**Crystals of space group Cm compared by mean nearest-neighbour distance and formation energy**

What this table holds is the mean nearest-neighbour distance and formation energy of 16 crystals of space group Cm. None of it is measured: every value comes from PBEsol calculations run in GPAW 26.7.0.

```
crystal       mean nearest-neighbour distance (Å)  formation energy (eV/atom)
Ge2Pb3C                                      2.47                        0.77
GeSn3C2                                      2.26                        0.71
Si3Ge2PbC2                                   2.10                        0.34
Ge7Sn5                                       2.57                        0.09
Si7Ge                                        2.36                        0.02
Ge4Sb2IBr                                    2.83                       −0.05
Cu2GeSe3                                     2.37                       −0.18
Al5InSb4As2                                  2.56                       −0.18
Al5Ni2Cu2Ir                                  2.45                       −0.49
SnPb5Se3S3                                   2.94                       −0.52
Ca2Ge2Te3Se3                                 2.74                       −0.65
NbAsP                                        2.51                       −0.68
Na3LiS6                                      2.38                       −0.70
TaNb5As3P3                                   2.54                       −0.91
Ta2Nb3N5                                     2.21                       −1.35
MgZn3O4                                      1.97                       −1.76
```

Knowing the mean nearest-neighbour distance of a crystal here doesn't tell you much about its formation energy, since the two aren't related in any obvious way.